Each row is one of 13 films that contain sulfur. The electron affinity, ionisation energy and minimum direct gap come from calculations with PBEsol. The program was SIESTA. The structures were relaxed beforehand with r2SCAN.

| crystal | crystal structure | film | electron affinity (eV) | ionisation energy (eV) | minimum direct gap (eV) |
|---|---|---|---|---|---|
| CsLuS2(11-20) | R-3m | 7.9 Å | 1.54 | 3.96 | 2.41 |
| LaSO(110) | Cmce | 10.7 Å | 1.61 | 3.46 | 1.98 |
| BaSnS2(010) | P2_1/c | 6.0 Å | 1.69 | 3.76 | 2.07 |
| NaS(11-20) | P6_3/mmc | 4.5 Å | 1.72 | 3.54 | 1.88 |
| SrSnS2(010) | P2_1/c | 5.8 Å | 2.10 | 3.83 | 1.75 |
| Pb2SeS(100) | P4/nmm | 4.3 Å | 3.10 | 4.69 | 1.74 |
| Sn3TeSeS(11-20) | P3m1 | 4.2 Å | 3.58 | 4.70 | 1.39 |
| Cu2S(001) | P4_32_12 | 7.8 Å | 3.63 | 4.73 | 1.41 |
| Cd5SeS4(11-20) | R3m | 6.2 Å | 3.98 | 5.86 | 1.88 |
| CdBiS2Br(100) | C2/m | 6.6 Å | 4.09 | 4.90 | 0.82 |
| CdHgTeS(11-20) | R3m | 8.9 Å | 4.14 | 5.41 | 1.27 |
| Li2GePbS4(100) | I-42m | 13.0 Å | 4.15 | 6.06 | 2.00 |
| Cu2GeS3(010) | Imm2 | 5.5 Å | 4.84 | 4.99 | 0.20 |

On the whole, a crystal with a larger electron affinity has a smaller minimum direct gap. This is a tendency, not a law. Compare Li2GePbS4(100) and Pb2SeS(100). Li2GePbS4(100) has the larger electron affinity, 4.15 eV against 3.10 eV. But its minimum direct gap, 2.00 eV, is larger than the 1.74 eV of Pb2SeS(100). Compare CdBiS2Br(100) and Li2GePbS4(100). The electron affinity is nearly equal, 4.09 eV against 4.15 eV, but the minimum direct gap is not: 0.82 eV for CdBiS2Br(100), 2.00 eV for Li2GePbS4(100). The minimum direct gap ranges from 0.20 eV for Cu2GeS3(010) to 2.41 eV for CsLuS2(11-20).